For 7 boron-doped crystals that contain tin the table gives change in volume per atom, density of states near the Fermi level and distance to the site's neighbours. The numbers were calculated with PBE, run in VASP 6.6.1.

```
crystal     crystal structure                     defect  change in volume (%)  DOS within 0.4 eV of the Fermi level (states/eV per atom)  mean distance to neighbours (Å)
Ge2Sn                   P-3m1  B-doped, cell of 24 atoms                 −4.10                                                       0.14                            2.228
SiGe2Sn                   R3m  B-doped, cell of 28 atoms                 −3.59                                                       0.12                            2.187
Zr2SnC               P6_3/mmc  B-doped, cell of 32 atoms                  0.83                                                       0.38                            2.356
Si3GeSnC3                P3m1  B-doped, cell of 32 atoms                  0.84                                                       0.09                            2.087
Si5Ge2SnC4               P3m1  B-doped, cell of 36 atoms                  1.13                                                       0.14                            2.045
Si4GeSnC4                P3m1  B-doped, cell of 30 atoms                  1.57                                                       0.08                            2.011
Mg6SnPbO2               Fm-3m  B-doped, cell of 30 atoms                  3.32                                                       0.28                            2.292
```

On the whole, the crystals with a larger distance to the site's neighbours are also the ones with a higher density of states near the Fermi level. The trend fails for B-doped SiGe2Sn and B-doped Si5Ge2SnC4. B-doped SiGe2Sn leads in distance to the site's neighbours, 2.187 Å to 2.045 Å, and yet its density of states near the Fermi level of 0.12 states/eV per atom is lower than the 0.14 states/eV per atom of B-doped Si5Ge2SnC4. Split the table: the 4 crystals that contain silicon average 0.11 states/eV per atom in density of states near the Fermi level, the remaining ones 0.27 states/eV per atom.